Calculations with rVV10 in the unnamed code provide the distance to the site's neighbours and gap between filled and empty levels of 6 yttrium-doped crystals, which are given in the table below.

```
crystal,crystal structure,defect,mean distance to neighbours (Å),gap between filled and empty levels (eV)
SnS2,CdI2 type,"Y-doped, cell of 27 atoms",2.75,0.00
ZrHf3S8,P-3m1,"Y-doped, cell of 36 atoms",2.70,0.00
InSe,R3m,"Y-doped, cell of 28 atoms",2.85,0.04
GeSb2Te4,R3m,"Y-doped, cell of 28 atoms",3.10,0.29
Sb2Te3,R-3m,"Y-doped, cell of 35 atoms",3.12,0.29
ScInTe3,Cmc2_1,"Y-doped, cell of 30 atoms",3.10,0.32
```

Of the crystals in the table, 3 contain tellurium. Their mean gap between filled and empty levels is 0.30 eV, and that of the others 0.01 eV. In general, a larger gap between filled and empty levels goes together with a larger distance to the site's neighbours. Y-doped ScInTe3 and Y-doped Sb2Te3 form an exception: with gap between filled and empty levels values of 0.32 eV and 0.29 eV, the distance to the site's neighbours of Y-doped ScInTe3 (3.10 Å) is smaller than that of Y-doped Sb2Te3 (3.12 Å).